## Calculated minimum direct gap and formation energy of crystals of space group I4/m

In this table you will find 16 crystals of space group I4/m. I computed their minimum direct gap and formation energy with LDA, running GPAW. The column with the mean atomic mass needs no calculation, since the formula already fixes it.

| crystal | mean atomic mass (u) | minimum direct gap (eV) | formation energy (eV/atom) |
|---|---|---|---|
| Li2LuCl5 | 46 | 4.6 | -2.15 |
| Sr2HfSnO6 | 57 | 4.4 | -3.18 |
| Sr2TaGaO6 | 52 | 4.2 | -3.15 |
| Sr2ZrHfO6 | 54 | 3.9 | -3.70 |
| Ca2TiSnO6 | 34 | 3.4 | -3.04 |
| Sr2ZnWO6 | 52 | 3.2 | -2.84 |
| Sr2ZrSnS2O4 | 51 | 3.0 | -2.48 |
| Sr2HfTiO6 | 50 | 2.8 | -3.62 |
| Li2InCl5 | 38 | 2.7 | -1.57 |
| Sr2ZrHfS2O4 | 57 | 2.5 | -3.00 |
| Sr2TaBiO6 | 66 | 2.5 | -2.85 |
| Li2BiCl5 | 50 | 2.1 | -1.53 |
| Mg2ZrSnS2O4 | 39 | 1.8 | -1.97 |
| TaPb2BiO6 | 90 | 1.7 | -1.97 |
| ZrSnPb2S2O4 | 75 | 1.0 | -1.70 |
| Li2PCl5 | 28 | 0.5 | -1.23 |

- If I compare two crystals from the table, the one with the higher formation energy more often than not has the smaller minimum direct gap.
- Not every pair fits. For Li2LuCl5 and Sr2HfTiO6 the formation energy is -2.15 eV/atom and -3.62 eV/atom, the minimum direct gap 4.6 eV and 2.8 eV, so Li2LuCl5 has the larger minimum direct gap in spite of its higher formation energy.
- The 8 crystals that contain strontium have a mean formation energy of -3.10 eV/atom, the others one of -1.90 eV/atom.
- If we sort the table by formation energy, Sr2ZrHfO6 comes at one end with -3.70 eV/atom and Li2PCl5 at the other with -1.23 eV/atom.